Volumes per atom of crystals that contain silicon

The table below covers 13 crystals that contain silicon. The volumes per atom in it were calculated with PBE, using SIESTA 5.4.2. Keep in mind that the mean atomic mass comes from the formula, not from the calculations. These calculations do not settle whether the crystals can be made. Some of them have only ever existed on paper.

| crystal | structure | volume per atom (Å³) | mean atomic mass (u) |
|---|---|---|---|
| SiO2 | rutile | 8.076 | 20.03 |
| Al2Ga2SiO8 | C2/m | 10.272 | 26.88 |
| HfNbSi2O8 | P2 | 11.143 | 37.96 |
| Zr3SiO4 | Imm2 | 13.036 | 45.72 |
| Ni2PdPtSi2 | P3m1 | 13.456 | 79.18 |
| PdRuSi2 | P2_1/m | 14.366 | 65.91 |
| CoNiPdRuSi8 | Cm | 14.536 | 45.82 |
| ZrWSi4 | F222 | 15.167 | 64.57 |
| Pd4Si3Ge | P2_1/m | 15.607 | 72.82 |
| Hf2VMoSi4 | Pmmm | 15.697 | 77.03 |
| Hf3NiSi4 | Pm | 16.412 | 88.31 |
| ZrTaSi2 | Pmc2_1 | 16.513 | 82.09 |
| SiSn | zinc blende | 28.321 | 73.40 |

So mean atomic mass and volume per atom tend to rise together, and a higher mean atomic mass generally means a larger volume per atom. Not every crystal fits, though. Ni2PdPtSi2 has a mean atomic mass of 79.18 u against 64.57 u for ZrWSi4, but its volume per atom, at 13.456 Å³, is smaller than the 15.167 Å³ of ZrWSi4. We can write down one more exception with Hf3NiSi4 and SiSn. The mean atomic mass is higher for Hf3NiSi4, 88.31 u compared with 73.40 u for SiSn. For volume per atom, though, the value of Hf3NiSi4, 16.412 Å³, is smaller than the value of SiSn, 28.321 Å³. For volume per atom, the two ends are SiSn at 28.321 Å³ and SiO2 at 8.076 Å³.